## Poisson's ratio and Young's modulus of crystals of space group I4_1/amd

Calculations with PBEsol in VASP supply the Poisson's ratio and Young's modulus of 8 crystals of space group I4_1/amd, which the following table sets side by side. The formula alone fixes the mean atomic mass, so this column is not a computed result.

| crystal | Poisson's ratio | mean atomic mass (u) | Young's modulus (GPa) |
|---|---|---|---|
| BiO2 | 0.42 | 80 | 55.84 |
| SrCrO4 | 0.36 | 34 | 57.35 |
| CaWO4 | 0.35 | 48 | 72.73 |
| YSbO4 | 0.35 | 46 | 121.52 |
| YAsO4 | 0.32 | 38 | 149.29 |
| YPO4 | 0.31 | 31 | 167.50 |
| ZrCO4 | 0.28 | 28 | 287.64 |
| YScN2 | 0.20 | 40 | 331.53 |

No crystal here has a Poisson's ratio above that of BiO2, 0.42, and none falls below that of YScN2, 0.20. Sort the crystals by Young's modulus, and their Poisson's ratios mostly run the other way. Swapping one element for its heavier neighbour in the same group raises the Poisson's ratio each time: YPO4 0.31, YAsO4 0.32, YSbO4 0.35.